### Crystals of four elements: mean nearest-neighbour distance and formation energy

SevenNet 0.13.0 calculations at the SevenNet-l3i5 level provide the mean nearest-neighbour distance and formation energy listed here for 11 crystals of four elements.

| crystal | structure | mean nearest-neighbour distance (Å) | formation energy (eV/atom) |
|---|---|---|---|
| MgCd2Hg3Te6 | P3m1 | 2.86 | -0.3874 |
| NiCuAg2Sn2 | Immm | 2.70 | 0.0135 |
| ZrHf3Si2Ge2 | Pm | 2.62 | -0.7701 |
| Al4CoNi2Pt | P4mm | 2.50 | -0.7439 |
| V4Fe4Bi3As | P-43m | 2.49 | 0.1182 |
| KHf2BiO6 | Amm2 | 2.14 | -2.7018 |
| Sr2CaTi3O9 | P4/mmm | 2.12 | -3.1235 |
| Ca2TiNbO6 | P4/mmm | 2.11 | -2.8743 |
| Sr2PtTeO6 | C2/m | 2.06 | -1.6531 |
| ZrHf2GeO8 | P-4m2 | 2.02 | -2.8482 |
| LiZr2AlO6 | Pmm2 | 1.99 | -2.7633 |

Crystals with a larger mean nearest-neighbour distance mostly have a higher formation energy as well. Against the tendency, Sr2CaTi3O9 has a larger mean nearest-neighbour distance than LiZr2AlO6 (2.12 Å against 1.99 Å) and still a formation energy that is lower, -3.1235 eV/atom against -2.7633 eV/atom. The 6 crystals that contain oxygen have a mean formation energy of -2.6607 eV/atom, the others one of -0.3539 eV/atom. The highest formation energy in the table belongs to V4Fe4Bi3As (0.1182 eV/atom), the lowest to Sr2CaTi3O9 (-3.1235 eV/atom).